Using Quantum ESPRESSO with rev-vdW-DF2, I obtained the defect formation energy and density of states near the Fermi level of 9 point defects in crystals that contain tantalum, listed in the table below.

```
crystal     crystal structure                                             defect  defect formation energy (eV)  DOS within 0.4 eV of the Fermi level (states/eV per atom)
Ta2PdS6                  C2/m   Pd-on-S antisite (site 3 of 3), cell of 27 atoms                           1.8                                                      0.151
TaMoTe4                 P-6m2                       Ta vacancy, cell of 23 atoms                           1.9                                                      0.312
TaMoS4                  P-6m2  Mo-on-S antisite (next to 3 Mo), cell of 24 atoms                           3.9                                                      0.417
TaMoSeS3                 P3m1                 S-on-Ta antisite, cell of 24 atoms                           4.2                                                      0.156
TaMo3Se4S4               P3m1  Mo-on-Se antisite (site 2 of 4), cell of 36 atoms                           4.3                                                      0.321
TaMoSe4                 P-6m2                       Mo vacancy, cell of 23 atoms                           5.0                                                      0.716
TaWSe3S                  P3m1   W-on-Se antisite (site 1 of 3), cell of 24 atoms                           5.0                                                      0.505
TaWSe4                  P-6m2   W-on-Se antisite (next to 3 W), cell of 24 atoms                           5.0                                                      0.519
TaWS4                   P-6m2                        W vacancy, cell of 23 atoms                           6.1                                                      0.649
```

In general, the density of states near the Fermi level is higher where the defect formation energy is higher, though not in every case. This does not hold for the S-on-Ta antisite in TaMoSeS3 and the Ta vacancy in TaMoTe4. Although the defect formation energy of the S-on-Ta antisite in TaMoSeS3 is higher (4.2 eV compared with 1.9 eV), its density of states near the Fermi level of 0.156 states/eV per atom is lower than the 0.312 states/eV per atom of the Ta vacancy in TaMoTe4. Separating the 3 crystals that contain tungsten from the rest gives mean defect formation energies of 5.4 eV and 3.5 eV, respectively. The defects are neutral, and their energies are for atoms exchanged with the pure elements.